Here we collect the minimum optical phonon frequency, formation energy and maximum zone-centre phonon frequency without LO shift of 6 crystals that contain copper. The values come from calculations with PET-MAD-S 1.6, run in UPET 0.3.1.

```
crystal,min. optical phonon at Γ (cm⁻¹),formation energy (eV/atom),"max. phonon at Γ, no LO shift (cm⁻¹)"
Al3Cu3N2F6 (P-4m2),10.7,-1.8822,692.6
CuBiTe2 (R3m),14.1,-0.0113,179.9
CuAgSn (I4/mmm),62.2,0.0934,169.7
Nb3Cu (Cmmm),83.4,0.0614,220.5
CuAu (P4/mmm),142.7,-0.0473,184.0
AlCu (WC type),182.0,-0.1302,313.1
```

Of all crystals here, Al3Cu3N2F6 has the highest maximum zone-centre phonon frequency without LO shift, with 692.6 cm⁻¹. At the other end is CuAgSn, with 169.7 cm⁻¹. There is an inverse trend between the formation energy and the maximum zone-centre phonon frequency without LO shift. Crystals with a higher formation energy mostly show a lower maximum zone-centre phonon frequency without LO shift. Nb3Cu and CuBiTe2 go against this trend. Nb3Cu has the higher formation energy of the two, 0.0614 eV/atom against −0.0113 eV/atom. Yet its maximum zone-centre phonon frequency without LO shift is higher: 220.5 cm⁻¹ against 179.9 cm⁻¹.